For 17 crystals that contain sodium, the band gap and formation energy were calculated with CP2K at the rev-vdW-DF2 level and are given in the table.

\begin{tabular}{lrrr}
\hline
crystal & structure & band gap (eV) & formation energy (eV/atom) \\
\hline
Na3N & ReO3 type & 0.0 & 0.168 \\
CsRbNaScF6 & P4/nmm & 7.0 & -3.431 \\
NaInF4 & R-3m & 3.9 & -2.632 \\
NaF & rock salt & 6.3 & -2.805 \\
NaInBr4 & R-3m & 0.5 & -1.134 \\
NaInCl4 & R-3m & 1.5 & -1.361 \\
NaCu3Ru2S6 & C2/m & 0.0 & -0.365 \\
NaLiSc2S4 & P4/mmm & 0.0 & -1.788 \\
Na6BrCl5 & Cmmm & 4.7 & -1.986 \\
NaInH4 & R-3m & 0.0 & 0.239 \\
NaSrSb & P-62m & 1.0 & -0.868 \\
NaBr & rock salt & 4.0 & -1.772 \\
NaSrInHg & P4/nmm & 0.0 & -0.336 \\
NaBiTe2 & R-3m & 1.0 & -0.557 \\
NaLiSc2Te4 & P4/mmm & 0.0 & -1.124 \\
Na2PtF6 & P-3m1 & 2.3 & -2.069 \\
NaSrAs & P-62m & 0.8 & -0.891 \\
\hline
\end{tabular}

For most crystals in the table, a higher formation energy corresponds to a smaller band gap. One exception is NaSrSb. Its formation energy is higher than that of NaLiSc2S4 (-0.868 eV/atom against -1.788 eV/atom), but its band gap, 1.0 eV, is larger than that of NaLiSc2S4, 0.0 eV. NaBiTe2 and NaLiSc2Te4 form another exception. Although NaBiTe2 has a higher formation energy than NaLiSc2Te4 (-0.557 eV/atom and -1.124 eV/atom), the band gap of NaBiTe2 (1.0 eV) is larger than that of NaLiSc2Te4 (0.0 eV). The 4 crystals that contain fluorine have a mean formation energy of -2.734 eV/atom. For the others, the mean is -0.906 eV/atom.